### Films with (110) faces compared by work function and density of states near the Fermi level

Below are the work function and density of states near the Fermi level of 12 films with (110) faces. Each value comes from a WC calculation carried out in SIESTA. Before these calculations, the structures were relaxed with r2SCAN, which is not the method used for the values themselves.

| crystal | crystal structure | film | work function (eV) | DOS within 0.2 eV of the Fermi level (states/eV per atom) |
|---|---|---|---|---|
| PdAsSe(110) | P2_13 | 8.6 Å | 5.109 | 0.43 |
| VRh8(110) | I4/mmm | 11.3 Å | 4.755 | 1.35 |
| NbWGe4(110) | C2/m | 12.4 Å | 4.746 | 0.48 |
| PtSi(110) | Pnma | 9.1 Å | 4.741 | 0.33 |
| AlGaNi2(110) | Heusler | 4.1 Å | 4.713 | 0.74 |
| TiTaRu2(110) | P4/mmm | 8.7 Å | 4.289 | 0.67 |
| NbMo(110) | CsCl type | 6.8 Å | 4.243 | 1.18 |
| PdSn4(110) | Ccce | 8.4 Å | 4.159 | 0.42 |
| In2Ge(110) | antifluorite | 11.9 Å | 3.975 | 0.56 |
| SrCu2Sb2(110) | P4/nmm | 9.0 Å | 3.878 | 0.43 |
| YHg(110) | CsCl type | 15.6 Å | 2.781 | 1.15 |
| ZrTiNbN3(110) | I4mm | 4.4 Å | 2.244 | 0.57 |

Sorting the crystals by work function leaves their density of states near the Fermi level without any recognisable pattern. The comparison of VRh8(110) with NbWGe4(110) shows that a similar work function (4.755 eV and 4.746 eV) does not imply a similar density of states near the Fermi level (1.35 states/eV per atom and 0.48 states/eV per atom).